Table of maximum shift of a host atom, defect formation energy and outward shift of the neighbours for point defects in crystals that contain lithium

We calculated the maximum shift of a host atom, defect formation energy and outward shift of the neighbours of 15 point defects in crystals that contain lithium with PET-OMat-S+D3(BJ). The runs were done in UPET 0.3.1. The table shows the results.

<table>
<tr><th>crystal</th><th>crystal structure</th><th>defect</th><th>max. shift of a host atom (Å)</th><th>defect formation energy (eV)</th><th>mean outward shift of neighbours (Å)</th></tr>
<tr><td>LiSbBr4</td><td>R-3m</td><td>Br vacancy (next to 3 Li), cell of 23 atoms</td><td>2.398</td><td>-2.6</td><td>0.4</td></tr>
<tr><td>Li4CdP2</td><td>R-3m</td><td>Li-on-Cd antisite, cell of 28 atoms</td><td>0.099</td><td>0.3</td><td>-0.1</td></tr>
<tr><td>Li5BrCl4</td><td>I4/mmm</td><td>Br-on-Cl antisite (site 1 of 2), cell of 50 atoms</td><td>0.124</td><td>0.6</td><td>0.1</td></tr>
<tr><td>Li3Sb</td><td>P6_3/mmc</td><td>Li vacancy (9-fold site), +2.4% biaxial strain in the (0001) plane, cell of 23 atoms</td><td>0.144</td><td>0.9</td><td>-0.1</td></tr>
<tr><td>LiInTe2</td><td>I-42d</td><td>Li-on-In antisite, cell of 32 atoms</td><td>0.140</td><td>1.1</td><td>-0.1</td></tr>
<tr><td>Sr2Li2TeC</td><td>Pmn2_1</td><td>Li vacancy (11-fold site), cell of 23 atoms</td><td>0.215</td><td>1.2</td><td>0.2</td></tr>
<tr><td>Li4ZnCd3As4</td><td>P-43m</td><td>Li vacancy (4-fold site), cell of 23 atoms</td><td>0.073</td><td>1.8</td><td>0.0</td></tr>
<tr><td>SrLiTiH6</td><td>F-43m</td><td>Sr vacancy, cell of 35 atoms</td><td>0.483</td><td>1.8</td><td>0.2</td></tr>
<tr><td>LiInSe2</td><td>Pna2_1</td><td>Li-on-In antisite, cell of 32 atoms</td><td>0.132</td><td>1.9</td><td>-0.1</td></tr>
<tr><td>Li2S</td><td>Immm</td><td>Li-on-S antisite, +3.6% biaxial strain in the (110) plane, cell of 24 atoms</td><td>0.218</td><td>1.9</td><td>0.2</td></tr>
<tr><td>Li7NbO6</td><td>R3</td><td>Li vacancy (site 3 of 3), cell of 27 atoms</td><td>0.184</td><td>4.3</td><td>0.1</td></tr>
<tr><td>Na3Li3I2Cl4</td><td>P2/m</td><td>Cl vacancy (site 1 of 2), cell of 23 atoms</td><td>0.227</td><td>4.9</td><td>0.1</td></tr>
<tr><td>Li5CuSO2</td><td>P4/mmm</td><td>S vacancy, cell of 35 atoms</td><td>0.113</td><td>5.5</td><td>0.0</td></tr>
<tr><td>LiAlO2</td><td>P4_12_12</td><td>Li-on-Al antisite, cell of 32 atoms</td><td>0.194</td><td>7.8</td><td>0.1</td></tr>
<tr><td>LiTaO3</td><td>R3c</td><td>Ta vacancy, cell of 39 atoms</td><td>0.648</td><td>18.2</td><td>0.2</td></tr>
</table>

The largest value of the maximum shift of a host atom is 2.398 Å, for the Br vacancy in LiSbBr4. The smallest is 0.073 Å, for the Li vacancy in Li4ZnCd3As4. The outward shift of the neighbours and the maximum shift of a host atom tend to rise together. A larger outward shift of the neighbours mostly goes with a larger maximum shift of a host atom. The tendency does not hold for the Br-on-Cl antisite in Li5BrCl4 and the Li vacancy in Li3Sb. The outward shift of the neighbours of the Br-on-Cl antisite in Li5BrCl4 is larger (0.1 Å, against -0.1 Å for the Li vacancy in Li3Sb). Its maximum shift of a host atom is smaller (0.124 Å, against 0.144 Å). The Li vacancy in Li4ZnCd3As4 and the Li-on-In antisite in LiInTe2 are another exception. The Li vacancy in Li4ZnCd3As4 has the larger outward shift of the neighbours (0.0 Å against -0.1 Å), but its maximum shift of a host atom is smaller: 0.073 Å against 0.140 Å.

The defects are neutral. Their energies are for atoms exchanged with the pure elements.